The following table contains calculated band gap and effective hole mass for 11 crystals of three elements. The calculations were done with PW91 in GPAW. Before these calculations, I relaxed all structures with r2SCAN. I derived the mean atomic mass from the chemical formula, not from the calculations.

```json
[
  {"crystal": "Cd4Te3Se", "structure": "P3m1", "mean atomic mass (u)": 113.93, "band gap (eV)": 0.33, "hole mass (mₑ)": 0.14},
  {"crystal": "K3MoI6", "structure": "Fm-3m", "mean atomic mass (u)": 97.46, "band gap (eV)": 1.39, "hole mass (mₑ)": 2.14},
  {"crystal": "K3MoBr6", "structure": "Fm-3m", "mean atomic mass (u)": 69.27, "band gap (eV)": 1.51, "hole mass (mₑ)": 2.37},
  {"crystal": "Ga2HgS4", "structure": "Ama2", "mean atomic mass (u)": 66.90, "band gap (eV)": 0.69, "hole mass (mₑ)": 0.47},
  {"crystal": "CdSnO2", "structure": "P2_1/m", "mean atomic mass (u)": 65.78, "band gap (eV)": 0.57, "hole mass (mₑ)": 0.90},
  {"crystal": "MgGeAs2", "structure": "Pna2_1", "mean atomic mass (u)": 61.69, "band gap (eV)": 0.74, "hole mass (mₑ)": 0.17},
  {"crystal": "Al4SbAs3", "structure": "P3m1", "mean atomic mass (u)": 56.81, "band gap (eV)": 0.60, "hole mass (mₑ)": 0.26},
  {"crystal": "ScInO3", "structure": "R32", "mean atomic mass (u)": 41.55, "band gap (eV)": 2.94, "hole mass (mₑ)": 1.43},
  {"crystal": "SnSiO4", "structure": "C2", "mean atomic mass (u)": 35.13, "band gap (eV)": 2.66, "hole mass (mₑ)": 1.99},
  {"crystal": "SiGeO4", "structure": "C2", "mean atomic mass (u)": 27.45, "band gap (eV)": 4.22, "hole mass (mₑ)": 3.04},
  {"crystal": "ScAlN2", "structure": "Cm", "mean atomic mass (u)": 24.99, "band gap (eV)": 2.65, "hole mass (mₑ)": 1.21}
]
```

The effective hole mass and the band gap mostly rise together in this table: a larger effective hole mass usually goes with a larger band gap. For K3MoBr6 and ScInO3, the trend is reversed: K3MoBr6 has the larger effective hole mass of the two (2.37 mₑ and 1.43 mₑ), but the band gap of K3MoBr6 (1.51 eV) is smaller than that of ScInO3 (2.94 eV). In this set, the effective hole mass is largest for SiGeO4 and smallest for Cd4Te3Se.